## Table: surface energy and mean nearest-neighbour distance of films that contain gold

For 21 films that contain gold, the surface energy and mean nearest-neighbour distance were calculated with EAM using LAMMPS, and the results are collected in the table below.

<table>
<tr><th>crystal</th><th>crystal structure</th><th>film</th><th>surface energy (J/m²)</th><th>mean nearest-neighbour distance (Å)</th></tr>
<tr><td>AgAu2(010)</td><td>Immm</td><td>4.1 Å</td><td>1.035</td><td>2.7434</td></tr>
<tr><td>CoAu(110)</td><td>P4/mmm</td><td>5.9 Å</td><td>1.407</td><td>2.6129</td></tr>
<tr><td>NiAu(110)</td><td>P4/mmm</td><td>4.2 Å</td><td>1.322</td><td>2.5638</td></tr>
<tr><td>AgAu2Pt3(010)</td><td>Amm2</td><td>6.9 Å</td><td>1.681</td><td>2.6496</td></tr>
<tr><td>AuPt(110)</td><td>P4/mmm</td><td>12.1 Å</td><td>1.461</td><td>2.7386</td></tr>
<tr><td>Ag3Au(111)</td><td>Cu3Au type</td><td>7.2 Å</td><td>0.936</td><td>2.8266</td></tr>
<tr><td>Cu9Au2Pt(0001)</td><td>P-3m1</td><td>12.8 Å</td><td>1.327</td><td>2.5819</td></tr>
<tr><td>Cu5Au2(100)</td><td>C2/m</td><td>4.4 Å</td><td>1.710</td><td>2.4756</td></tr>
<tr><td>CuAu3(111)</td><td>Cu3Au type</td><td>6.9 Å</td><td>1.258</td><td>2.7016</td></tr>
<tr><td>TiAu4(100)</td><td>I4/m</td><td>12.9 Å</td><td>1.185</td><td>2.8091</td></tr>
<tr><td>CuAu2Pt3(100)</td><td>C2/m</td><td>4.2 Å</td><td>1.916</td><td>2.5886</td></tr>
<tr><td>Ta8Au(001)</td><td>I4/mmm</td><td>5.1 Å</td><td>2.108</td><td>2.7641</td></tr>
<tr><td>AgAu4(001)</td><td>C2/m</td><td>12.3 Å</td><td>1.276</td><td>2.7753</td></tr>
<tr><td>Au3Pd(100)</td><td>C2/m</td><td>14.1 Å</td><td>1.050</td><td>2.7934</td></tr>
<tr><td>AuPd(001)</td><td>P2/m</td><td>4.6 Å</td><td>1.173</td><td>2.7046</td></tr>
<tr><td>Ag6Au(11-20)</td><td>R-3</td><td>3.8 Å</td><td>1.169</td><td>2.7329</td></tr>
<tr><td>AgAu(010)</td><td>Pmmn</td><td>12.1 Å</td><td>1.030</td><td>2.8017</td></tr>
<tr><td>Cu3Au2(001)</td><td>C2/m</td><td>16.7 Å</td><td>1.495</td><td>2.5680</td></tr>
<tr><td>AgAu5(100)</td><td>C2/m</td><td>7.2 Å</td><td>1.002</td><td>2.8076</td></tr>
<tr><td>Au8Pt(001)</td><td>I4/mmm</td><td>8.1 Å</td><td>1.101</td><td>2.7530</td></tr>
<tr><td>Au3Pd2(100)</td><td>C2/m</td><td>8.1 Å</td><td>1.335</td><td>2.7266</td></tr>
</table>

If the crystals are compared in pairs, the one with the larger mean nearest-neighbour distance usually has the lower surface energy. Ta8Au(001) and NiAu(110) go against this tendency. The mean nearest-neighbour distance is larger for Ta8Au(001) (2.7641 Å) than for NiAu(110) (2.5638 Å), whereas the surface energy of Ta8Au(001), 2.108 J/m², is higher than that of NiAu(110), 1.322 J/m². A further exception is TiAu4(100) compared with AgAu2(010): TiAu4(100) has the larger mean nearest-neighbour distance (2.8091 Å against 2.7434 Å), yet its surface energy is higher (1.185 J/m² against 1.035 J/m²). The largest mean nearest-neighbour distance here is that of Ag3Au(111), 2.8266 Å, and the smallest is found for Cu5Au2(100), 2.4756 Å.